## Calculated change in volume per atom, substitution energy, distance to the site's neighbours and density of states near the Fermi level for indium-doped crystals

The table lists change in volume per atom, substitution energy, distance to the site's neighbours and density of states near the Fermi level for 10 indium-doped crystals. All values were calculated with PBEsol in VASP 6.6.1.

| crystal | crystal structure | defect | change in volume (%) | substitution energy (eV) | mean distance to neighbours (Å) | DOS within 0.4 eV of the Fermi level (states/eV per atom) |
|---|---|---|---|---|---|---|
| CdO | rock salt | In-doped, cell of 32 atoms | 0.5 | -1.220 | 2.2341 | 0.0 |
| Si4Ge3Sn | P3m1 | In-doped, cell of 32 atoms | -0.2 | 0.302 | 2.5230 | 0.1 |
| Si4GeSn2C5 | Pm | In-doped, cell of 24 atoms | -0.2 | -0.100 | 2.3388 | 0.1 |
| Si3Pb | P-4m2 | In-doped, cell of 32 atoms | -0.5 | -0.223 | 2.5542 | 0.2 |
| Al4CuPt3 | R3 | In-doped, cell of 32 atoms | 1.7 | 1.524 | 2.7125 | 0.2 |
| ZnAl2 | P-3m1 | In-doped, cell of 24 atoms | 2.6 | 0.730 | 2.9017 | 0.4 |
| CaAl2 | cubic Laves | In-doped, cell of 24 atoms | 1.4 | -0.010 | 2.8889 | 0.5 |
| Hf2Ge | I4/mcm | In-doped, cell of 24 atoms | 1.9 | 2.139 | 2.8345 | 0.5 |
| Ni2Ge | P6_3/mmc | In-doped, cell of 36 atoms | 1.5 | 0.836 | 2.5930 | 0.6 |
| Ta6SiGe | Pm-3 | In-doped, cell of 32 atoms | 1.6 | 1.519 | 2.9552 | 0.9 |

For the distance to the site's neighbours, In-doped CdO marks the low end of the table and In-doped Ta6SiGe the high end. Sorting by the distance to the site's neighbours roughly sorts the crystals by the density of states near the Fermi level as well, in the same direction. The tendency does not hold for In-doped ZnAl2 and In-doped Ni2Ge. In-doped ZnAl2 has a larger distance to the site's neighbours (2.9017 Å vs. 2.5930 Å). Its density of states near the Fermi level is nonetheless lower (0.4 states/eV per atom vs. 0.6 states/eV per atom). The mean distance to the site's neighbours is 2.8344 Å among the 3 crystals that contain aluminium. It is 2.5761 Å among the others.

Defects here are neutral. Atoms added or removed are exchanged with the pure elements.